Computed values for crystals that contain oxygen: minimum optical phonon frequency, elastic constant C13 and bulk modulus

The minimum optical phonon frequency, elastic constant C13 and bulk modulus of 13 crystals that contain oxygen are shown below. They were computed with MACE at the MACE-MPA-0 level.

```
crystal      structure  min. optical phonon at Γ (cm⁻¹)  C13 (GPa)  bulk modulus (GPa)
Zn3GeO4         P4/mmm                          -219.70        117              141.24
NaLaPb2O6       P4/mmm                          -123.87         76              119.89
Sr2HfMnO6       P4/mmm                          -101.14         71              149.32
AlGa3Cu4O8       P-3m1                            32.04         85              142.59
Cu3AgO2           R-3m                            57.33         63               71.71
Ti4AlInO2        P-6m2                            73.24        131              155.61
B2AsPO8            I-4                            78.54         39               49.34
Ba3ZrNb2O9       P-3m1                            81.17        110              150.45
ScSbO4        I4_1/amd                            88.16        107              150.41
LuScGa2O6        P-3m1                            90.94        129              167.56
ScFeBi2O6          R-3                            97.94         36               96.78
Y3Sc2In3O12         R3                            99.68         96              147.91
TiSbO3             R3m                           132.96         57               95.21
```

- The lowest minimum optical phonon frequency is found for Zn3GeO4, with -219.70 cm⁻¹. The highest is found for TiSbO3, with 132.96 cm⁻¹.
- These crystals show no clear trend in the elastic constant C13 with the minimum optical phonon frequency.
- The mean minimum optical phonon frequency is 94.18 cm⁻¹ for the 4 crystals that contain scandium. It is 1.17 cm⁻¹ for the rest.
- The minimum optical phonon frequency of ScFeBi2O6 and Y3Sc2In3O12 is nearly the same (97.94 cm⁻¹ and 99.68 cm⁻¹). Their elastic constant C13 values, 36 GPa and 96 GPa, are clearly apart.

The table lists imaginary phonon frequencies as negative numbers. A structure with such a frequency is not stable in the form shown.